This table gives computed maximum atomic spin moment, work function and density of states near the Fermi level for 7 films that contain nickel. The calculations used LDA as implemented in CP2K. Structural relaxation preceded these calculations and used PBEsol.

```
crystal       crystal structure    film  max. spin moment of an atom (μB)  work function (eV)  DOS within 0.2 eV of the Fermi level (states/eV per atom)
MnGaNi2(100)             I4/mmm   3.7 Å                              4.20                 4.3                                                       0.58
AlNi3(311)           Cu3Au type   5.3 Å                              0.39                 4.7                                                       1.18
MnNiSb(110)        half-Heusler  10.3 Å                              4.14                 4.5                                                       0.35
MnNi2Sb(110)            Heusler   4.2 Å                              4.14                 4.4                                                       0.74
MnNi2Ge(110)            Heusler   6.1 Å                              4.09                 4.5                                                       0.55
FeNi(100)                  C2/m   4.1 Å                              2.96                 4.9                                                       1.18
FeNi3B2(110)               Fmm2   3.6 Å                              2.69                 4.8                                                       0.86
```

The maximum atomic spin moment reaches its maximum of 4.20 μB for MnGaNi2(100). Its minimum, 0.39 μB, belongs to AlNi3(311). In most cases, the crystals with a larger work function have a smaller maximum atomic spin moment. Compare FeNi(100) with AlNi3(311). The work function is larger for FeNi(100) (4.9 eV against 4.7 eV). The maximum atomic spin moment is larger for FeNi(100) (2.96 μB against 0.39 μB). We separate the 4 crystals that contain manganese from the rest. Their mean maximum atomic spin moment is 4.14 μB, against 2.01 μB for the others.